### Electron affinity, ionisation energy and band gap across sheets that contain selenium

For 14 sheets that contain selenium, electron affinity, ionisation energy and band gap were calculated with LDA, using VASP. The results are tabulated below. These calculations start from structures relaxed with PBEsol.

```
crystal      electron affinity (eV)  ionisation energy (eV)  band gap (eV)
WSeS                          3.907                   5.611          1.703
WTeSe                         3.670                   5.082          1.412
MoTeSe                        3.906                   5.264          1.358
SnPHSe3                       4.146                   5.489          1.343
TaNbSe2S2I4                   3.948                   5.268          1.319
Sn2SeS3                       5.512                   6.344          0.832
Sn3Se4S2                      5.472                   6.228          0.769
ScBiTe2Se                     4.941                   5.590          0.648
BiSbSe3                       5.229                   5.759          0.530
Sn2TeSe                       3.744                   4.247          0.503
BiAsTe2Se                     4.793                   5.212          0.419
Zr3HfSe6S2                    5.497                   5.816          0.319
Ge3Sn3Se8S4                   5.749                   6.004          0.255
HfSn3Se6S2                    6.054                   6.248          0.194
```

A larger electron affinity generally goes with a smaller band gap, though not in every case. The tendency does not hold for Sn2SeS3 and BiAsTe2Se. Despite a larger electron affinity (5.512 eV against 4.793 eV), Sn2SeS3 has a larger band gap, 0.832 eV against 0.419 eV. The largest band gap in the table belongs to WSeS (1.703 eV), the smallest to HfSn3Se6S2 (0.194 eV).